## Table of densities for crystals of two elements

The densities in this table were calculated for 10 crystals of two elements with PBEsol. The calculations were run in the unnamed code. The mean atomic mass is taken from the formula of each crystal, not from the calculations.

| crystal | density (g/cm³) | mean atomic mass (u) |
|---|---|---|
| BeRh (CsCl type) | 8.90 | 55.96 |
| Hf2C (R-3m) | 12.82 | 123.00 |
| CdSe (P6_3/mmc) | 5.94 | 95.69 |
| SnC (rock salt) | 8.13 | 65.36 |
| InH (CsCl type) | 6.49 | 57.91 |
| HfO2 (R3) | 10.74 | 70.16 |
| YbSe (rock salt) | 8.90 | 126.01 |
| CdF2 (I4/mmm) | 6.40 | 50.14 |
| TaAs (rock salt) | 12.05 | 127.94 |
| CuS (zinc blende) | 4.72 | 47.80 |

The density and the mean atomic mass tend to rise together: a higher density usually comes with a higher mean atomic mass. For BeRh (density 8.90 g/cm³, mean atomic mass 55.96 u) and CdSe (density 5.94 g/cm³, mean atomic mass 95.69 u), the tendency fails: the higher density belongs to BeRh, yet its mean atomic mass is lower. Although its atoms are heavier, CdSe is the less dense of the two because they take up more room, 26.8 Å³ per atom against 10.4 Å³ for BeRh. Density is the mean atomic mass divided by the volume per atom, so the larger volume accounts for the result. Among these crystals, Hf2C has the highest density, at 12.82 g/cm³, and CuS the lowest, at 4.72 g/cm³.